For 13 point defects in crystals that contain tellurium, the change in volume per atom and maximum gap near the Fermi level below were calculated with PBEsol in VASP.

| crystal | crystal structure | defect | change in volume (%) | max. gap near the Fermi level (eV) |
|---|---|---|---|---|
| MgTe | wurtzite | S-doped, cell of 36 atoms | −2.17 | 2.27 |
| Zn7HgTe8 | Pm | 7.14% B | −1.60 | 0.30 |
| Mg2ZnCdTe4 | Cm | As-doped, cell of 32 atoms | −1.54 | 1.22 |
| MgCdHgTe3 | P3m1 | Li-doped, cell of 24 atoms | −1.48 | 0.42 |
| ZnTe | I-4m2 | 6.25% Li, +1.5% biaxial strain in the (001) plane | −0.20 | 1.22 |
| Zn2TeSe | P-4m2 | 12.5% Sb | −0.17 | 0.70 |
| Mg4TeSe3 | P-43m | As-doped, cell of 32 atoms | 0.18 | 1.37 |
| CdTe | zinc blende | Bi-doped, cell of 32 atoms | 0.28 | 0.41 |
| Ga2HgTe4 | I-4 | Ge-doped, cell of 35 atoms | 0.34 | 0.46 |
| Cd3TeO6 | P2_1/c | 8.33% In | 0.96 | 0.52 |
| Mg2Cd2Te3S | Pmm2 | In-doped, cell of 32 atoms | 1.08 | 0.97 |
| MgCdTe2 | R3m | In-doped, −2% biaxial strain in the (0001) plane, cell of 28 atoms | 1.31 | 0.99 |
| ZnBe3Te4 | R3m | Al-doped, cell of 32 atoms | 1.78 | 1.33 |

No clear link between change in volume per atom and maximum gap near the Fermi level appears in these data.